Listed below are 9 crystals that contain niobium. For each, the shear modulus, longitudinal speed of sound and Debye temperature were obtained by calculation with PET-OMat-S in UPET 0.3.1.

| crystal | shear modulus (GPa) | longitudinal speed of sound (km/s) | elastic Debye temperature (K) |
|---|---|---|---|
| Hf2NbC3 (Immm) | 177.63 | 6.60 | 573.04 |
| Nb3Co3Si2Ge (P-6) | 90.81 | 6.36 | 472.76 |
| Hf2TiNbO8 (C2/m) | 91.43 | 6.83 | 518.70 |
| Ti3TaNb4Ru8 (P4mm) | 76.54 | 5.63 | 369.74 |
| Nb2VRe (P2/m) | 64.97 | 5.30 | 324.40 |
| LaNbC2 (R-3m) | 104.85 | 6.57 | 514.24 |
| TaNb2WMo (Amm2) | 57.00 | 4.80 | 278.20 |
| ZrNbN2 (C2/m) | 102.32 | 7.19 | 540.85 |
| TaNb7C2N2 (Pm) | 88.74 | 6.22 | 441.54 |

The longitudinal speed of sound ranges from 4.80 km/s for TaNb2WMo to 7.19 km/s for ZrNbN2. A higher Debye temperature goes, as a rule, with a higher longitudinal speed of sound. An exception is Hf2NbC3 compared with Hf2TiNbO8. Although Hf2NbC3 has the higher Debye temperature, 573.04 K against 518.70 K, its longitudinal speed of sound of 6.60 km/s is lower than the 6.83 km/s of Hf2TiNbO8. A mean longitudinal speed of sound of 5.55 km/s is found for the 3 crystals that contain tantalum, and one of 6.47 km/s for the rest. Not all of these crystals are necessarily accessible in practice. Calculations of this kind do not settle the question, and some of the crystals exist only on paper.